Here are 9 films that contain antimony, each with its band gap and ionisation energy. The numbers come from calculations with PBE, run in GPAW. These calculations start from structures relaxed with PBEsol.

```
crystal            crystal structure    film  band gap (eV)  ionisation energy (eV)
Al6SbAsP4(010)                    Cm  17.9 Å          0.588                    4.97
Ga3Sb2As(100)                  I-4m2   4.2 Å          0.782                    4.79
AlIn2SbAs2(010)                 Imm2   8.7 Å          0.719                    4.67
GaSb(110)                zinc blende   4.3 Å          1.015                    4.61
Ga2InSb3(100)                   Imm2   4.4 Å          1.050                    4.60
Ga2InSb2As(11-20)               P3m1   6.5 Å          0.176                    4.59
GaBSb2(11-20)                   P3m1   7.9 Å          0.381                    4.56
InAlSb2(11-20)                   R3m  11.2 Å          0.600                    4.54
SrZn2SbAs(11-20)                P3m1   4.3 Å          1.471                    4.23
```

There is no clear link between the band gap and the ionisation energy in these crystals. The ionisation energy is highest for Al6SbAsP4(010) (4.97 eV) and lowest for SrZn2SbAs(11-20) (4.23 eV).